Listed in the table are the band gaps of 8 crystals that contain zirconium, computed with HSE06 using the unnamed-code code. Before these calculations, the structures had been relaxed with another method, PBEsol. The column with the mean atomic mass follows from the formula alone, not from the calculations.

| crystal | band gap (eV) | mean atomic mass (u) |
|---|---|---|
| Sr2ZrSnO6 (Pmm2) | 5.42 | 48 |
| Ba2ZrSnO6 (P4/mmm) | 5.10 | 58 |
| Ca2ZrSnO6 (Pmm2) | 4.89 | 39 |
| BaSrZr2O6 (R3m) | 4.88 | 50 |
| ZrSnPb2O6 (Pmm2) | 3.85 | 72 |
| ZrWMoN3 (Imm2) | 0.00 | 69 |
| ZrVMoN3 (Imm2) | 0.00 | 47 |
| ZrCrMoN3 (Imm2) | 0.00 | 47 |

It helps to split the table in two. Of the crystals, 3 contain molybdenum, and their mean band gap is 0.00 eV, whereas the other crystals have a mean of 4.83 eV. If you compare the band gap with the mean atomic mass crystal by crystal, no clear trend appears.